### Computed band gap, density and volume per atom for crystals of space group Pbam

Here are the calculated band gap, density and volume per atom of 8 crystals of space group Pbam. Method: r2SCAN, run in the unnamed code. Mean atomic masses come from the formulas, not from the calculations.

| crystal | mean atomic mass (u) | band gap (eV) | density (g/cm³) | volume per atom (Å³) |
|---|---|---|---|---|
| Ca2Ir2O5 | 61 | 0.0 | 8.632 | 11.6 |
| Ca2Mn2O5 | 30 | 0.0 | 4.320 | 11.5 |
| Ca2Co2O5 | 31 | 0.0 | 4.619 | 11.1 |
| Nb2Se5 | 83 | 0.3 | 4.550 | 30.3 |
| Nb2S5 | 49 | 0.6 | 3.044 | 27.0 |
| Nb2Pd3Se8 | 87 | 0.7 | 6.185 | 23.5 |
| Cd2SiO4 | 45 | 1.7 | 6.979 | 10.8 |
| Ca2SnO4 | 38 | 3.5 | 4.790 | 13.0 |

Sorted by mean atomic mass, the crystals show no clear pattern in band gap.